Electron affinity and ionisation energy of films that contain scandium

The table lists the electron affinity and ionisation energy of 9 films that contain scandium, calculated with PBEsol in GPAW 26.7.0.

| crystal | crystal structure | film | electron affinity (eV) | ionisation energy (eV) |
|---|---|---|---|---|
| Sc2SnS2O3(001) | – | 10 Å, S at the surface | 5.8 | 6.4 |
| ScAgS2(11-20) | R3m | 3.7 Å | 3.9 | 5.9 |
| ScAlAsP(100) | Pmn2_1 | 6.1 Å | 3.9 | 4.8 |
| ScCuS2(11-20) | P3m1 | 3.7 Å | 3.8 | 5.4 |
| ScTlSe2(11-20) | R-3m | 3.9 Å | 3.6 | 5.6 |
| Cs2NaScI6(110) | Fm-3m | 16.8 Å | 3.6 | 5.8 |
| YSc2N3(001) | Immm | 9.8 Å | 3.5 | 3.6 |
| Sc2InN3(110) | I4/mmm | 4.5 Å | 3.0 | 4.1 |
| CuScO2(11-20) | P6_3/mmc | 6.4 Å | 2.2 | 4.4 |

A higher ionisation energy generally goes with a larger electron affinity in this set. Cs2NaScI6(110) and ScAlAsP(100) run counter to this trend. The ionisation energy is 5.8 eV for Cs2NaScI6(110) and 4.8 eV for ScAlAsP(100), whereas the electron affinity is 3.6 eV and 3.9 eV, so that the electron affinity of Cs2NaScI6(110) is smaller despite its higher ionisation energy.

Likewise, CuScO2(11-20) has a higher ionisation energy than YSc2N3(001) (4.4 eV and 3.6 eV, respectively), while the electron affinity of CuScO2(11-20) (2.2 eV) is smaller than that of YSc2N3(001) (3.5 eV). A mean ionisation energy of 5.9 eV is found for the 3 crystals that contain sulfur, against 4.7 eV for the rest. With 6.4 eV, Sc2SnS2O3(001) shows the highest ionisation energy of the crystals listed, whereas YSc2N3(001) shows the lowest ionisation energy, 3.6 eV.